The table lists the surface energy, density of states near the Fermi level, mean nearest-neighbour distance and work function of 7 films that contain germanium, calculated with PBEsol in the unnamed plane-wave code.

```
crystal             crystal structure    film  surface energy (J/m²)  DOS within 0.2 eV of the Fermi level (states/eV per atom)  mean nearest-neighbour distance (Å)  work function (eV)
Si3Ge4C(11-20)                    R3m   9.4 Å                  0.701                                                        0.3                               2.2146                 4.7
MgMnGe(100)                    P4/nmm   5.7 Å                  1.509                                                        0.7                               2.5246                 4.1
PdPtSiGe(010)                  Pmc2_1  18.3 Å                  1.751                                                        0.3                               2.4440                 4.3
RhGe(001)                        Pnma  12.9 Å                  1.824                                                        0.5                               2.4427                 4.6
TiSiGe(110)                      F222   8.4 Å                  2.138                                                        0.6                               2.5240                 4.1
V2Ru3Ge2(11-20)                   R3m   4.1 Å                  2.174                                                        0.9                               2.3626                 4.5
Zr3Ti3SiGe2(10-10)              P-62m  18.2 Å                  2.340                                                        0.8                               2.6459                 3.6
```

The density of states near the Fermi level mostly increases together with the surface energy. The trend does not hold for RhGe(001) and MgMnGe(100). Although the surface energy of RhGe(001) is higher (1.824 J/m² compared with 1.509 J/m²), its density of states near the Fermi level is lower, at 0.5 states/eV per atom against 0.7 states/eV per atom. Although their surface energy is almost equal, at 2.138 J/m² for TiSiGe(110) and 2.174 J/m² for V2Ru3Ge2(11-20), the two differ clearly in density of states near the Fermi level: 0.6 states/eV per atom against 0.9 states/eV per atom.